### Crystals of three elements compared by density and volume per atom

The table lists the density and volume per atom of 13 crystals of three elements, calculated with PBE in VASP. We obtain the mean atomic mass from the formula, not from the calculations.

| crystal | mean atomic mass (u) | density (g/cm³) | volume per atom (Å³) |
|---|---|---|---|
| Be2H3Br (R-3m) | 16.8 | 2.31 | 12.1 |
| Be3CdO4 (P-62c) | 25.4 | 4.24 | 10.0 |
| Li3ZrO (Cmmm) | 25.6 | 2.97 | 14.3 |
| Al2GaP3 (Cmmm) | 36.1 | 3.22 | 18.6 |
| HfSi2O6 (P1) | 36.7 | 3.81 | 16.0 |
| Ga3PN2 (P6/mmm) | 44.7 | 5.68 | 13.1 |
| Zr2SeS2 (P6/mmm) | 65.1 | 4.22 | 25.6 |
| Mg3BiSb (P3m1) | 80.7 | 4.86 | 27.6 |
| Ba2CdB2 (Cmmm) | 81.7 | 3.17 | 42.8 |
| Zr3GeTe4 (P-3m1) | 107.1 | 7.10 | 25.1 |
| Hf2TaN2 (P6/mmm) | 113.2 | 12.37 | 15.2 |
| GeSnTe3 (R3c) | 114.8 | 5.82 | 32.8 |
| Pb4Te3Se (Fmm2) | 161.3 | 7.74 | 34.6 |

- Of all entries, Ba2CdB2 reaches the largest volume per atom (42.8 Å³), while Be3CdO4 stays at the smallest (10.0 Å³).
- A higher mean atomic mass tends to go with a larger volume per atom.
- Hf2TaN2 and Zr2SeS2 go against this tendency: Hf2TaN2 has the higher mean atomic mass (113.2 u against 65.1 u), yet its volume per atom is smaller (15.2 Å³ against 25.6 Å³).
- Ga3PN2 and Al2GaP3 form one more exception. Ga3PN2 has the higher mean atomic mass, 44.7 u against 36.1 u, but the volume per atom of Ga3PN2, at 13.1 Å³, is smaller than the 18.6 Å³ we find for Al2GaP3.